For 11 point defects in crystals that contain gallium, the change in volume per atom and distance to the site's neighbours were calculated with PBEsol, using Quantum ESPRESSO. The results are given in the table below.

| crystal | crystal structure | defect | change in volume (%) | mean distance to neighbours (Å) |
|---|---|---|---|---|
| GaAlN2 | P3m1 | Sc-doped, cell of 32 atoms | 2.0 | 2.040 |
| CaGaN | P4/nmm | C-doped, cell of 24 atoms | 1.4 | 1.861 |
| GaIn2AsP2 | P3m1 | Pb-doped, cell of 36 atoms | 1.2 | 2.674 |
| Al3GaAs2P2 | Cm | Cd-doped, cell of 32 atoms | 1.1 | 2.533 |
| GaP | zinc blende | Se-doped, cell of 32 atoms | 1.0 | 2.521 |
| Ga2SbP | R3m | Hg-doped, cell of 32 atoms | 0.8 | 2.644 |
| Ga2Pt | antifluorite | Au-doped, cell of 24 atoms | 0.8 | 2.627 |
| ScGa2InO6 | R3 | Hg-doped, cell of 40 atoms | 0.8 | 2.296 |
| AlGa2N3 | P3m1 | C-doped, cell of 48 atoms | 0.7 | 1.955 |
| GaB4N5 | R3m | 20% C | 0.4 | 1.593 |
| Ga2AsP | P-4m2 | 25% N | −6.0 | 2.096 |

The largest distance to the site's neighbours in the table belongs to Pb-doped GaIn2AsP2 (2.674 Å), and the smallest belongs to GaB4N5 with 20% C (1.593 Å). Knowing the distance to the site's neighbours of a crystal in this table says little about its change in volume per atom. Taking the 4 crystals that contain nitrogen as one group, their mean distance to the site's neighbours is 1.862 Å. The remaining crystals have a mean of 2.484 Å.